Crystals of space group F-43m that contain palladium: mean nearest-neighbour distance, formation energy and density

The table below gives the mean nearest-neighbour distance, formation energy and density of 10 crystals of space group F-43m that contain palladium, calculated with r2SCAN in VASP. Mean atomic masses are derived from the formulas and are not outputs of the calculations.

```json
[
  {"crystal": "LiTiAlPd", "mean nearest-neighbour distance (Å)": 2.6521, "formation energy (eV/atom)": -0.6231, "density (g/cm³)": 5.4, "mean atomic mass (u)": 47},
  {"crystal": "InAuPdSn", "mean nearest-neighbour distance (Å)": 2.9654, "formation energy (eV/atom)": -0.0037, "density (g/cm³)": 11.1, "mean atomic mass (u)": 134},
  {"crystal": "Li2InPd", "mean nearest-neighbour distance (Å)": 2.7492, "formation energy (eV/atom)": -0.5330, "density (g/cm³)": 6.1, "mean atomic mass (u)": 59},
  {"crystal": "Sc2InPd", "mean nearest-neighbour distance (Å)": 2.9303, "formation energy (eV/atom)": -0.4916, "density (g/cm³)": 6.7, "mean atomic mass (u)": 78},
  {"crystal": "LiMgPdSn", "mean nearest-neighbour distance (Å)": 2.7957, "formation energy (eV/atom)": -0.6100, "density (g/cm³)": 6.3, "mean atomic mass (u)": 64},
  {"crystal": "InAuPdSb", "mean nearest-neighbour distance (Å)": 2.9832, "formation energy (eV/atom)": 0.1044, "density (g/cm³)": 11.0, "mean atomic mass (u)": 135},
  {"crystal": "CsRbPdBr6", "mean nearest-neighbour distance (Å)": 2.7762, "formation energy (eV/atom)": -1.2936, "density (g/cm³)": 4.5, "mean atomic mass (u)": 89},
  {"crystal": "LiZrAlPd", "mean nearest-neighbour distance (Å)": 2.7442, "formation energy (eV/atom)": -0.6877, "density (g/cm³)": 6.0, "mean atomic mass (u)": 58},
  {"crystal": "Mg2AlPd", "mean nearest-neighbour distance (Å)": 2.7741, "formation energy (eV/atom)": -0.4251, "density (g/cm³)": 4.6, "mean atomic mass (u)": 46},
  {"crystal": "Mg2InPd", "mean nearest-neighbour distance (Å)": 2.8710, "formation energy (eV/atom)": -0.4027, "density (g/cm³)": 6.1, "mean atomic mass (u)": 67}
]
```

In most cases, a crystal whose mean nearest-neighbour distance is larger also has a higher formation energy. Compare LiMgPdSn with Mg2AlPd: the mean nearest-neighbour distance is 2.7957 Å for LiMgPdSn and 2.7741 Å for Mg2AlPd, so LiMgPdSn has the larger mean nearest-neighbour distance. Its formation energy, however, is lower, -0.6100 eV/atom against -0.4251 eV/atom. On average, the formation energy is -0.2653 eV/atom for the 5 crystals that contain indium, and -0.7279 eV/atom for the rest. Compare CsRbPdBr6 (mean nearest-neighbour distance 2.7762 Å, formation energy -1.2936 eV/atom) with Mg2AlPd (mean nearest-neighbour distance 2.7741 Å, formation energy -0.4251 eV/atom): the first property is nearly equal, the second is not.